The following data cover 11 point defects in crystals that contain silicon. For each crystal they give the change in volume per atom and distance to the site's neighbours, calculated with PET-MAD-S 1.6 in UPET.

```json
[
  {"crystal": "SiGe", "crystal structure": "Cm", "defect": "10% Bi", "change in volume (%)": 3.78, "mean distance to neighbours (Å)": 2.6734},
  {"crystal": "TiTaSi4", "crystal structure": "F222", "defect": "25% Zr", "change in volume (%)": 2.07, "mean distance to neighbours (Å)": 2.7440},
  {"crystal": "Si", "crystal structure": "diamond", "defect": "P-doped, cell of 54 atoms", "change in volume (%)": -0.41, "mean distance to neighbours (Å)": 2.3527},
  {"crystal": "WSi2", "crystal structure": "I4/mmm", "defect": "11.1% Ti", "change in volume (%)": 0.23, "mean distance to neighbours (Å)": 2.6002},
  {"crystal": "NiSi", "crystal structure": "P2_13", "defect": "6.25% Au", "change in volume (%)": 3.26, "mean distance to neighbours (Å)": 2.6048},
  {"crystal": "HfMoSi", "crystal structure": "Pnma", "defect": "25% Al", "change in volume (%)": 1.88, "mean distance to neighbours (Å)": 2.7428},
  {"crystal": "Zn2Si2As3P", "crystal structure": "C2", "defect": "In-doped, cell of 48 atoms", "change in volume (%)": 1.43, "mean distance to neighbours (Å)": 2.5574},
  {"crystal": "TiRuSi", "crystal structure": "Pnma", "defect": "12.5% Al", "change in volume (%)": 0.90, "mean distance to neighbours (Å)": 2.6382},
  {"crystal": "Si4SnC5", "crystal structure": "Cm", "defect": "B-doped, cell of 30 atoms", "change in volume (%)": 1.52, "mean distance to neighbours (Å)": 2.0073},
  {"crystal": "Si8GeC7", "crystal structure": "Pm", "defect": "14.3% As", "change in volume (%)": 14.22, "mean distance to neighbours (Å)": 2.7538},
  {"crystal": "Si2GeC", "crystal structure": "P-4m2", "defect": "6.25% Ga", "change in volume (%)": 0.09, "mean distance to neighbours (Å)": 2.0694}
]
```

Of the crystals listed, Si8GeC7 with 14.3% As has the largest distance to the site's neighbours, at 2.7538 Å. The smallest distance to the site's neighbours belongs to B-doped Si4SnC5, at 2.0073 Å. Crystals with a larger distance to the site's neighbours tend to have a larger change in volume per atom. WSi2 with 11.1% Ti runs against this tendency when compared with B-doped Si4SnC5. Its distance to the site's neighbours is larger, with 2.6002 Å as opposed to 2.0073 Å. Its change in volume per atom, however, is smaller, with 0.23 % as opposed to 1.52 %. The tendency also fails for TiTaSi4 with 25% Zr and SiGe with 10% Bi. Of the two, TiTaSi4 with 25% Zr has the larger distance to the site's neighbours, at 2.7440 Å, while SiGe with 10% Bi has 2.6734 Å. The change in volume per atom of TiTaSi4 with 25% Zr, at 2.07 %, is smaller than that of SiGe with 10% Bi, at 3.78 %.